Values of band gaps for a set of crystals of space group R3m

This table collects 13 crystals of space group R3m together with their band gaps. The values come from calculations with HSE06, run in VASP. Keep in mind where the structures come from. They were relaxed earlier with r2SCAN. The mean atomic mass comes straight from the formula. It is not an output of the calculations.

| crystal | mean atomic mass (u) | band gap (eV) |
|---|---|---|
| Zn2HgS3 | 71.3 | 1.75 |
| Sn4Se3S5 | 72.7 | 1.42 |
| Mg2Zn5O7 | 34.8 | 2.70 |
| AlAuSe2 | 95.5 | 0.00 |
| GaBAsP | 46.6 | 0.70 |
| GaInSe2 | 85.6 | 0.28 |
| MgAlInO4 | 32.9 | 4.31 |
| Mg2Cd3Te5 | 102.4 | 1.93 |
| InAlN2 | 42.5 | 1.94 |
| AlBiO3 | 56.8 | 3.95 |
| In5Sb3As2 | 108.9 | 0.00 |
| AlInBi2 | 139.9 | 0.00 |
| Al4InAs4N | 53.6 | 0.00 |

A rough rule holds in this set. A higher mean atomic mass tends to come with a smaller band gap. Treat it as a tendency only. Not every pair follows the trend. For Mg2Cd3Te5 the mean atomic mass is 102.4 u and the band gap is 1.93 eV. For Al4InAs4N they are 53.6 u and 0.00 eV. So Mg2Cd3Te5 has the higher mean atomic mass, but its band gap is larger.